Electron affinity, band gap and ionisation energy in a set of films that contain tellurium

This table covers electron affinity, band gap and ionisation energy for 7 films that contain tellurium. The numbers come from calculations. They were run in GPAW 26.7.0 with PBE. The geometries were not relaxed in this step. They had been relaxed with r2SCAN before.

```
crystal,crystal structure,film,electron affinity (eV),band gap (eV),ionisation energy (eV)
AuTeI(001),P2_1/c,10.7 Å,4.70,0.96,5.670
MgCd2Te2Se(010),Cm,11.2 Å,3.90,1.68,5.579
ZnCdTeSe(11-20),R3m,8.6 Å,3.97,1.50,5.468
MgTe(11-20),wurtzite,6.9 Å,3.15,2.67,5.821
HgCdTe2(11-20),R3m,9.4 Å,4.02,1.04,5.056
Zn2TeSe(11-20),R3m,8.3 Å,3.66,1.75,5.412
CdHgTeS(11-20),P3m1,8.7 Å,4.35,1.18,5.524
```

- The top value of the electron affinity belongs to AuTeI(001): 4.70 eV. The bottom value belongs to MgTe(11-20): 3.15 eV.
- The band gap and the electron affinity tend to move in opposite directions. A larger band gap usually comes with a smaller electron affinity.
- An exception is CdHgTeS(11-20) compared with HgCdTe2(11-20). Its band gap is larger: 1.18 eV versus 1.04 eV. Its electron affinity is larger: 4.35 eV versus 4.02 eV.